# Table of entropy at 298 K, heat capacity at 300 K and mean nearest-neighbour distance for crystals that contain yttrium

This table covers 13 crystals that contain yttrium. For each crystal it gives entropy at 298 K, heat capacity at 300 K and mean nearest-neighbour distance, as calculated with PET-OMAD-S in UPET.

| crystal | entropy at 298 K (J/(K·mol of atoms)) | isobaric heat capacity at 300 K (J/(K·mol of atoms)) | mean nearest-neighbour distance (Å) |
|---|---|---|---|
| Y2ZnHg (Heusler) | 46 | 24.92 | 3.12 |
| La3YSe4 (Pm-3m) | 41 | 24.88 | 2.97 |
| YRh (CsCl type) | 39 | 24.53 | 2.93 |
| Lu3YNi4Sb4 (P-43m) | 37 | 24.40 | 2.69 |
| Y2SbP (P4/mmm) | 35 | 24.00 | 2.94 |
| Y2AsP (P4/mmm) | 31 | 23.62 | 2.84 |
| NaYS2 (R-3m) | 31 | 24.24 | 2.77 |
| YOF (R-3m) | 21 | 21.35 | 2.30 |
| YC2 (I4/mmm) | 19 | 18.76 | 1.68 |
| YAsO4 (I4_1/amd) | 19 | 18.68 | 1.82 |
| YSc2N3 (I4/mmm) | 18 | 20.07 | 2.21 |
| Lu2YB6 (R-3m) | 18 | 18.20 | 2.10 |
| Y2AsPO8 (I-4m2) | 18 | 17.81 | 1.75 |

In most pairs of crystals, the one with the higher heat capacity at 300 K also has the larger mean nearest-neighbour distance. One exception is Lu3YNi4Sb4. Its heat capacity at 300 K of 24.40 J/(K·mol of atoms) exceeds the 24.00 J/(K·mol of atoms) of Y2SbP. Its mean nearest-neighbour distance, 2.69 Å, is nevertheless smaller than the 2.94 Å of Y2SbP. The mean nearest-neighbour distance ranges from 1.68 Å for YC2 to 3.12 Å for Y2ZnHg.